## Calculated defect formation energy, maximum shift of a host atom, maximum gap near the Fermi level and outward shift of the neighbours of nitrogen vacancies

The table below lists the defect formation energy, maximum shift of a host atom, maximum gap near the Fermi level and outward shift of the neighbours of 11 nitrogen vacancies. All values were calculated with r2SCAN in VASP.

| crystal | crystal structure | defect | defect formation energy (eV) | max. shift of a host atom (Å) | max. gap near the Fermi level (eV) | mean outward shift of neighbours (Å) |
|---|---|---|---|---|---|---|
| MgSnN2 | R3m | N vacancy (next to 3 Mg and 1 Sn), cell of 27 atoms | 1.1 | 0.260 | 1.034 | 0.140 |
| ScInN2 | P3m1 | N vacancy (site 4 of 6), cell of 35 atoms | 4.7 | 0.100 | 0.860 | 0.096 |
| YSc4GaN6 | P2/m | N vacancy (site 3 of 4), cell of 23 atoms | 4.5 | 0.084 | 0.251 | 0.073 |
| Al2GaIn3N6 | P3m1 | N vacancy (site 2 of 6), cell of 35 atoms | 4.1 | 0.057 | 0.778 | 0.039 |
| Sc3InN4 | Pmmm | N vacancy (site 3 of 3), cell of 31 atoms | 3.0 | 0.129 | 0.689 | 0.032 |
| Sc2AlIn3N6 | Pm | N vacancy (next to 2 Al, 3 In and 1 Sc), cell of 23 atoms | 2.9 | 0.195 | 1.117 | 0.027 |
| AlN | zinc blende | N vacancy, cell of 31 atoms | 3.4 | 0.011 | 3.019 | 0.006 |
| ScAlInN3 | P3m1 | N vacancy (next to 3 In and 3 Sc), cell of 23 atoms | 3.3 | 0.055 | 1.609 | −0.001 |
| Ga4InN5 | I-4 | N vacancy (next to 4 Ga), cell of 29 atoms | 4.2 | 0.014 | 2.105 | −0.009 |
| Al5InN6 | Cm | N vacancy (site 6 of 6), cell of 35 atoms | 5.0 | 0.434 | 2.211 | −0.031 |
| ScAlGa3InN6 | R3 | N vacancy (next to 3 Ga and 1 Sc), cell of 23 atoms | 3.7 | 0.226 | 1.768 | −0.091 |

In most cases, a larger outward shift of the neighbours was accompanied by a smaller maximum gap near the Fermi level. An exception to this tendency was the N vacancy in MgSnN2: its outward shift of the neighbours was larger than that of the N vacancy in Sc3InN4 (0.140 Å against 0.032 Å), yet its maximum gap near the Fermi level was larger (1.034 eV against 0.689 eV). Among these crystals, the N vacancy in YSc4GaN6 had the smallest maximum gap near the Fermi level (0.251 eV) and the N vacancy in AlN the largest (3.019 eV). Only neutral defects were considered, and the pure elements served as the reservoir for exchanged atoms.